### Table of band gap and mean nearest-neighbour distance: films with (110) faces that contain oxygen

The following table holds 11 films with (110) faces that contain oxygen together with their band gap and mean nearest-neighbour distance, all calculated by me with PBE in the unnamed plane-wave code.

```
crystal          crystal structure                    film  band gap (eV)  mean nearest-neighbour distance (Å)
IrWO5(110)                    Amm2                   6.8 Å            0.0                                 1.81
V2Cd2O7(110)                  C2/m                   5.5 Å            2.5                                 1.81
Ga2Ag2S3O(110)                   –   8 Å, O at the surface            1.1                                 2.17
HfO2(110)                 P4_2/mnm                  13.8 Å            3.7                                 2.02
ZnCdO2(110)                 P4/mmm                   6.9 Å            0.0                                 2.19
Ba2YNbO6(110)                Fm-3m                   9.0 Å            2.4                                 2.16
Hf3V3Se4O8(110)                  –  7 Å, Se at the surface            0.0                                 2.05
NaLaO2(110)               I4_1/amd                   8.5 Å            1.7                                 2.30
TiTaO4(110)                 I4_1md                   4.8 Å            0.0                                 1.90
ZnO(110)               zinc blende                   4.9 Å            1.5                                 1.91
HfVO4(110)                  I4_1md                   4.7 Å            0.2                                 1.84
```

The mean nearest-neighbour distance is nearly the same for TiTaO4(110) and ZnO(110) (1.90 Å and 1.91 Å), yet their band gaps differ clearly: 0.0 eV and 1.5 eV. In this table I find no clear relation between the mean nearest-neighbour distance and the band gap.